Calculated volume per atom, elastic constant C11 and formation energy of crystals that contain iron

The table summarizes MACE-MPA-0 results from MACE for the volume per atom, elastic constant C11 and formation energy of 8 crystals that contain iron.

| crystal | structure | volume per atom (Å³) | C11 (GPa) | formation energy (eV/atom) |
|---|---|---|---|---|
| Fe3NiN | Pm-3m | 10.5 | 330.12 | -0.0944 |
| MnFeNi6 | Fm-3m | 11.3 | 306.88 | -0.1126 |
| Fe4Co3Ni | Im-3m | 11.7 | 257.00 | -0.0257 |
| Fe7Ni2 | P-31m | 11.7 | 225.93 | 0.0684 |
| MnGaFePt | F-43m | 13.8 | 191.26 | -0.3034 |
| FeNi2Rh | F-43m | 12.3 | 169.97 | 0.0549 |
| GaFe3 | Cu3Au type | 12.3 | 161.69 | -0.0926 |
| FeNi2Ir | Heusler | 12.5 | 159.05 | 0.1239 |

At one end of the range sits Fe3NiN, with an elastic constant C11 of 330.12 GPa. At the other end is FeNi2Ir, with 159.05 GPa. In this set the volume per atom and the elastic constant C11 pull in opposite directions: where the volume per atom is larger, the elastic constant C11 is mostly lower. Still, there are departures from the trend, such as MnGaFePt and GaFe3. Here MnGaFePt has the larger volume per atom, at 13.8 Å³ against 12.3 Å³, while its elastic constant C11 is higher, at 191.26 GPa against 161.69 GPa.